We calculated the maximum shift of a host atom and defect formation energy of 9 hydrogen interstitials with PET-OMAD-S+D3(BJ), using UPET 0.3.1. The results are given in the table.

```
crystal     crystal structure                            defect  max. shift of a host atom (Å)  defect formation energy (eV)
GaSb                 wurtzite  H interstitial, cell of 37 atoms                           0.92                          1.08
Sb4Te3S3                  R3m  H interstitial, cell of 31 atoms                           0.36                          0.83
Al2GaInSe6                 R3  H interstitial, cell of 31 atoms                           0.31                          0.56
AlInS3                    R3c  H interstitial, cell of 31 atoms                           0.22                          0.70
Sb2Se3                   R-3m  H interstitial, cell of 36 atoms                           0.19                          0.62
HfSiC2                    R3m  H interstitial, cell of 29 atoms                           0.13                         -0.35
SiC               zinc blende  H interstitial, cell of 55 atoms                           0.12                          1.51
Au2O3                    Fdd2  H interstitial, cell of 31 atoms                           0.08                         -0.96
WS2                  P6_3/mmc  H interstitial, cell of 25 atoms                           0.03                          0.84
```

The H interstitial in GaSb has the largest maximum shift of a host atom, at 0.92 Å, and the H interstitial in WS2 the smallest, at 0.03 Å. Across the table, the maximum shift of a host atom does not predict the defect formation energy in any clear way. The 3 crystals that contain antimony have a mean maximum shift of a host atom of 0.49 Å. The others have a mean of 0.15 Å. The defects carry no charge. Their energies refer to atoms exchanged with the pure elements.